# Table of density and volume per atom: crystals of space group P6mm that contain selenium

For 8 crystals of space group P6mm that contain selenium, the table shows density and volume per atom. These are results of PBE calculations run in VASP. Unlike the other columns, mean atomic mass follows from the formula alone.

\begin{tabular}{lrrr}
\hline
crystal & density (g/cm³) & mean atomic mass (u) & volume per atom (Å³) \\
\hline
Ga3InSe2 & 5.417 & 80.32 & 24.62 \\
SbSe2 & 5.982 & 93.23 & 25.88 \\
Cd3TeSe2 & 6.240 & 103.80 & 27.62 \\
Sc2GeSe & 3.901 & 60.38 & 25.70 \\
ZnBe2Se3 & 4.015 & 53.39 & 22.08 \\
Si2Bi2Se & 6.570 & 110.62 & 27.96 \\
Hf2Pd2Se2Br2O3 & 6.408 & 85.05 & 22.04 \\
Be2Se3 & 4.719 & 50.99 & 17.94 \\
\hline
\end{tabular}

The volume per atom and the mean atomic mass broadly rise together in this table. Sc2GeSe goes against this. Its volume per atom is larger than that of Hf2Pd2Se2Br2O3 (25.70 Å³ against 22.04 Å³), yet its mean atomic mass is lower (60.38 u against 85.05 u). The volume per atom ranges from 17.94 Å³ for Be2Se3 to 27.96 Å³ for Si2Bi2Se.